This table gives volume per atom and minimum direct gap for 9 crystals that contain boron. They were computed in VASP 6.6.1 at the PBE level. The column of mean atomic mass is derived from the formula alone and involves no calculation.

| crystal | structure | volume per atom (Å³) | mean atomic mass (u) | minimum direct gap (eV) |
|---|---|---|---|---|
| GaBAs2 | R3m | 18.67 | 57.59 | 0.19 |
| B6Sb5N | P31m | 15.78 | 57.31 | 0.61 |
| YInBN3 | I4mm | 13.46 | 42.76 | 0.22 |
| Y2Al2BN5 | R3m | 12.68 | 31.26 | 1.75 |
| KBe2BCl2O3 | R32 | 16.83 | 20.76 | 5.72 |
| B4P3N | Pmm2 | 10.23 | 18.77 | 0.70 |
| Mg3B2O6 | Pnnm | 9.55 | 17.32 | 5.48 |
| AlBN2 | P-6m2 | 10.22 | 16.45 | 2.91 |
| LiBO2 | I-42d | 7.33 | 12.44 | 7.46 |

At 7.46 eV, the minimum direct gap of LiBO2 is the largest in the table. The smallest is that of GaBAs2, at 0.19 eV. Across the table, the mean atomic mass tends to be lower in crystals whose minimum direct gap is larger. Compare KBe2BCl2O3 and AlBN2: the minimum direct gap is 5.72 eV for KBe2BCl2O3 and 2.91 eV for AlBN2, while the mean atomic mass is 20.76 u and 16.45 u. So the crystal with the larger minimum direct gap here has the higher mean atomic mass. Some of these crystals exist only on paper. Calculations like these do not show whether they can be made.